Table of change in volume per atom and maximum gap near the Fermi level for point defects in crystals that contain phosphorus

The table below lists the change in volume per atom and maximum gap near the Fermi level of 11 point defects in crystals that contain phosphorus, as calculated with PBE in VASP.

| crystal | crystal structure | defect | change in volume (%) | max. gap near the Fermi level (eV) |
|---|---|---|---|---|
| Al2GaAs2P | I-4m2 | 25% Se | 1.01 | 1.241 |
| Al4GaAsP4 | Cm | Si-doped, cell of 30 atoms | 0.91 | 1.348 |
| Al2GaIn2P5 | Cm | Mg-doped, cell of 30 atoms | -0.51 | 1.581 |
| GaAlP2 | R3m | Ge-doped, cell of 28 atoms | 0.41 | 1.565 |
| GaInP2 | P-4m2 | Sn-doped, cell of 32 atoms | 1.03 | 0.643 |
| GaP | zinc blende | 6.25% Ge | 0.87 | 1.307 |
| B2PN | P-4m2 | 25% S | -0.50 | 0.497 |
| BP | wurtzite | Ga-doped, cell of 36 atoms | 3.62 | 1.050 |
| Y2CdP2Br2 | R3m | 25% Se | -2.76 | 0.310 |
| Ga3InP4 | R3m | Se-doped, cell of 32 atoms | 2.00 | 0.649 |
| Al3GaB2P6 | Cm | Sn-doped, cell of 36 atoms | 1.33 | 0.674 |

No clear relation between the maximum gap near the Fermi level and the change in volume per atom was apparent in this table. Of the crystals in the table, Ga-doped BP had the largest change in volume per atom, at 3.62 %, and Y2CdP2Br2 with 25% Se the smallest, at -2.76 %.